### Table of density of states near the Fermi level and maximum atomic spin moment for point defects in crystals that contain cobalt

Listed below are 7 point defects in crystals that contain cobalt with their density of states near the Fermi level and maximum atomic spin moment. These are calculated values, obtained with LDA in VASP. For the structures themselves, I relied on an earlier relaxation with PBE.

```
crystal,crystal structure,defect,DOS within 0.4 eV of the Fermi level (states/eV per atom),max. spin moment of an atom (μB)
MnCoNiSn,F-43m,"Sn-on-Co antisite, cell of 32 atoms",0.802,3.253
Al3FeCo4,Im-3m,"Mo-doped, cell of 32 atoms",0.653,2.659
Mn2CoSi,F-43m,"Co vacancy, cell of 31 atoms",0.761,2.417
Cd2Co3Cu3N2,P-4m2,16.7% Mn,0.693,2.219
TaNb2Co8Ni,Pmm2,6.25% Mn,1.073,1.474
CoPdO2,R-3m,"Fe-doped, cell of 28 atoms",0.507,0.965
TaCo2,cubic Laves,"Pt-doped, cell of 24 atoms",1.453,0.166
```

In the table, Pt-doped TaCo2 has the highest density of states near the Fermi level and Fe-doped CoPdO2 the lowest density of states near the Fermi level, with values of 1.453 states/eV per atom and 0.507 states/eV per atom respectively. As far as this table shows, the density of states near the Fermi level gives no clear indication of the maximum atomic spin moment.